The table below lists the maximum shift of a host atom, defect formation energy and outward shift of the neighbours of 13 point defects in crystals that contain lead, calculated with PET-OMAD-S in UPET.

| crystal | crystal structure | defect | max. shift of a host atom (Å) | defect formation energy (eV) | mean outward shift of neighbours (Å) |
|---|---|---|---|---|---|
| ZrTi2Pb3O9 | Cmm2 | Ti vacancy, cell of 29 atoms | 1.11 | 11.785 | 0.3 |
| Si5PbC6 | Pm | Si-on-C antisite (site 3 of 6), cell of 24 atoms | 0.27 | 3.409 | 0.2 |
| SiPb2Se4 | P2_1/c | Si vacancy, cell of 27 atoms | 2.86 | 2.881 | 0.1 |
| Sn3Pb3Te2SeS3 | Cm | S-on-Pb antisite (site 2 of 2), cell of 36 atoms | 0.41 | 1.821 | 0.1 |
| SnPb4TeS4 | Cm | Pb vacancy (site 1 of 4), cell of 29 atoms | 0.14 | 1.201 | 0.1 |
| Pb2TeSe | P4mm | Pb vacancy (next to 4 Se and 2 Te), cell of 31 atoms | 0.30 | 1.595 | 0.0 |
| SnPbO3 | cubic perovskite | Sn vacancy, cell of 39 atoms | 0.43 | 9.355 | 0.0 |
| Li3Pb | Fm-3m | Pb vacancy, cell of 31 atoms | 0.22 | 1.186 | 0.0 |
| CdPb5Te6 | C2/m | Pb vacancy (site 1 of 3), cell of 23 atoms | 0.25 | 1.635 | -0.1 |
| Pb4Te2SeS | C2/m | S-on-Se antisite, cell of 32 atoms | 0.07 | 0.018 | -0.1 |
| Pb6SeS5 | P-3m1 | S vacancy (site 3 of 3), cell of 35 atoms | 0.10 | 2.107 | -0.1 |
| CdPbTe2 | R-3m | Cd-on-Pb antisite, cell of 28 atoms | 0.13 | 0.285 | -0.1 |
| Pb3TeSe2 | Immm | Te vacancy, cell of 29 atoms | 0.25 | 1.792 | -0.1 |

Crystals with a larger maximum shift of a host atom tend to have a higher defect formation energy as well. Not every pair fits. Take the Pb vacancy in Pb2TeSe (maximum shift of a host atom 0.30 Å, defect formation energy 1.595 eV) and the S vacancy in Pb6SeS5 (maximum shift of a host atom 0.10 Å, defect formation energy 2.107 eV): the Pb vacancy in Pb2TeSe has the larger maximum shift of a host atom, yet its defect formation energy is lower. Each defect is neutral. Atoms added or removed are exchanged with the pure elements, and the energies are given on that basis.